# Formation energy and volume per atom of crystals of space group C2/c that contain zinc from calculation

The table below lists the formation energy and volume per atom of 11 crystals of space group C2/c that contain zinc, all of which were calculated with MACE-MPA-0 in MACE.

\begin{tabular}{lrr}
\hline
crystal & formation energy (eV/atom) & volume per atom (Å³) \\
\hline
MgZnSi2O6 & -2.69 & 11.5 \\
Mg3ZnO4 & -2.49 & 9.8 \\
Mg2ZnO3 & -2.37 & 9.8 \\
MgZnO2 & -2.14 & 9.9 \\
Zn3P2O8 & -2.11 & 13.8 \\
ZnGeO3 & -1.71 & 12.5 \\
Zn3As2O8 & -1.52 & 15.1 \\
Zn3Sb2O8 & -1.42 & 15.4 \\
ZnH2SeO5 & -1.14 & 11.4 \\
Sr2ZnPd2 & -0.61 & 24.7 \\
Mg2Zn & -0.02 & 19.7 \\
\hline
\end{tabular}

As a rule, though not without exceptions, the crystals with a larger volume per atom are also those with a higher formation energy. Not all crystals follow the trend, as Zn3P2O8 and ZnH2SeO5 show. The volume per atom is larger for Zn3P2O8 (13.8 Å³ versus 11.4 Å³), but the formation energy of Zn3P2O8, −2.11 eV/atom, is lower than that of ZnH2SeO5, −1.14 eV/atom. The volume per atom increases steadily along Zn3P2O8 13.8 Å³, Zn3As2O8 15.1 Å³, Zn3Sb2O8 15.4 Å³, a series in which one element descends through its group while the rest of the formula is kept. For MgZnSi2O6 the volume per atom is 11.5 Å³ and for ZnH2SeO5 it is 11.4 Å³, so the two hardly differ, yet the formation energy amounts to −2.69 eV/atom in the first case and −1.14 eV/atom in the second.